The table lists the effective hole mass, mean nearest-neighbour distance and minimum direct gap of 15 crystals of four elements, calculated with PBE in CP2K 2026.2.

```
crystal,structure,hole mass (mₑ),mean nearest-neighbour distance (Å),minimum direct gap (eV)
Al2GaSb2As,I-4m2,0.1,2.61,0.318
AlGaIn4P6,Cm,0.2,2.49,0.781
Zn2Cd2SeS3,P3m1,0.3,2.45,1.109
SrSiGe2S5,Cm,0.7,2.39,1.133
ScAl2In2N5,R3m,0.6,2.01,1.185
ScAl2Ga3P6,P3m1,0.4,2.41,1.524
Li2ScInI6,Fm-3m,0.5,3.22,1.741
RbKLa2Se4,C2/m,0.6,3.15,2.247
GaIn2BiO6,R3,2.1,2.12,2.327
ZnAl2SiN4,Pm,1.0,1.82,2.404
LaNbPb2O6,Amm2,1.0,2.09,2.872
Sr3HfSnO7,I4mm,1.4,2.20,2.945
Ba2ZrTiO6,Amm2,1.4,2.15,3.162
CaHf2PbO6,Amm2,0.6,2.14,3.280
Zr2HfTiO8,I-4,1.6,1.98,3.395
```

As a tendency, the minimum direct gap increases with the effective hole mass, so crystals with a larger effective hole mass mostly show a larger minimum direct gap. An exception is GaIn2BiO6, whose effective hole mass of 2.1 mₑ is larger than that of CaHf2PbO6 (0.6 mₑ), while its minimum direct gap, 2.327 eV, is smaller than that of CaHf2PbO6, 3.280 eV. The tendency also fails for SrSiGe2S5 and Li2ScInI6. Although SrSiGe2S5 has the larger effective hole mass, 0.7 mₑ against 0.5 mₑ for Li2ScInI6, its minimum direct gap of 1.133 eV is smaller than that of Li2ScInI6, which is 1.741 eV. The largest effective hole mass belongs to GaIn2BiO6, at 2.1 mₑ, while Al2GaSb2As has the smallest, at 0.1 mₑ. On average, the effective hole mass is 1.4 mₑ for the 6 crystals that contain oxygen and 0.5 mₑ for the rest.